### Net spin moments per atom of crystals that contain iron

The net spin moments per atom listed here for 10 crystals that contain iron are calculated values (RPBE, SIESTA 5.4.2). Geometries come from an earlier relaxation with PBE. The mean atomic mass is given by the formula rather than calculated.

```json
[
  {"crystal": "HfFe2 (P6_3/mmc)", "mean atomic mass (u)": 97, "net moment per atom (μB)": 1.074},
  {"crystal": "Fe2Pd (I4/mmm)", "mean atomic mass (u)": 73, "net moment per atom (μB)": 1.993},
  {"crystal": "Ga2Fe3Co3Rh2 (P4mm)", "mean atomic mass (u)": 69, "net moment per atom (μB)": 1.438},
  {"crystal": "MnFe2CoNi8 (C2/m)", "mean atomic mass (u)": 58, "net moment per atom (μB)": 1.299},
  {"crystal": "MnFeNi (Fmm2)", "mean atomic mass (u)": 56, "net moment per atom (μB)": 0.000},
  {"crystal": "LuFeO3 (P6_3cm)", "mean atomic mass (u)": 56, "net moment per atom (μB)": 0.887},
  {"crystal": "Fe3Co4Ni2Si3 (P-3m1)", "mean atomic mass (u)": 50, "net moment per atom (μB)": 1.159},
  {"crystal": "LaYFe2O6 (P4/mmm)", "mean atomic mass (u)": 44, "net moment per atom (μB)": 0.598},
  {"crystal": "CrFeO3 (R-3)", "mean atomic mass (u)": 31, "net moment per atom (μB)": 0.400},
  {"crystal": "Li3FeN2 (Ibam)", "mean atomic mass (u)": 17, "net moment per atom (μB)": 0.166}
]
```

Fe2Pd has the largest net spin moment per atom in the table (1.993 μB), and MnFeNi has the smallest net spin moment per atom (0.000 μB). Crystals with a larger net spin moment per atom tend to have a higher mean atomic mass.

An exception: LaYFe2O6 has a larger net spin moment per atom than MnFeNi (0.598 μB against 0.000 μB), yet its mean atomic mass is lower (44 u against 56 u). The 3 crystals that contain cobalt have a mean net spin moment per atom of 1.299 μB, the others one of 0.731 μB.